The table below lists the change in volume per atom, distance to the site's neighbours and substitution energy of 12 point defects in crystals that contain selenium, calculated with SevenNet-0 in SevenNet 0.13.0.

| crystal | crystal structure | defect | change in volume (%) | mean distance to neighbours (Å) | substitution energy (eV) |
|---|---|---|---|---|---|
| MgCd2Se3 | Cmc2_1 | Cu-doped, cell of 24 atoms | −1.5 | 2.4593 | 2.430 |
| Ga2SeS2 | I4_1md | Hg-doped, cell of 30 atoms | 2.5 | 2.6278 | 1.630 |
| Mg5Te3Se2 | R-3m | Mn-doped, cell of 30 atoms | −0.4 | 2.8477 | 1.488 |
| MgZnSe2 | R3m | Ag-doped, cell of 28 atoms | 1.2 | 2.6726 | 1.434 |
| Mg2HgSeS2 | P3m1 | Sb-doped, cell of 24 atoms | 1.9 | 2.7330 | 1.130 |
| HfGeSe | P4/nmm | Br-doped, cell of 48 atoms | 0.6 | 2.9416 | 0.685 |
| InCuSeS | P3m1 | Pb-doped, cell of 36 atoms | 0.6 | 2.9036 | 0.465 |
| Pb2SeS | R-3m | I-doped, cell of 28 atoms | 2.4 | 3.3384 | −0.103 |
| Li2Se | antifluorite | Cl-doped, cell of 48 atoms | 1.4 | 2.7785 | −0.253 |
| BeCdTeSe | P3m1 | Br-doped, cell of 36 atoms | 0.7 | 2.8260 | −0.343 |
| ScBSe3 | I-4m2 | Si-doped, −1.5% biaxial strain in the (001) plane, cell of 25 atoms | 2.0 | 2.3823 | −1.176 |
| Bi2SeO2 | I4/mmm | Hf-doped, cell of 25 atoms | −2.2 | 2.0779 | −4.320 |

No clear relation between substitution energy and distance to the site's neighbours is seen in this table.

Only neutral defects are considered. Their energies are for atoms exchanged with the pure elements.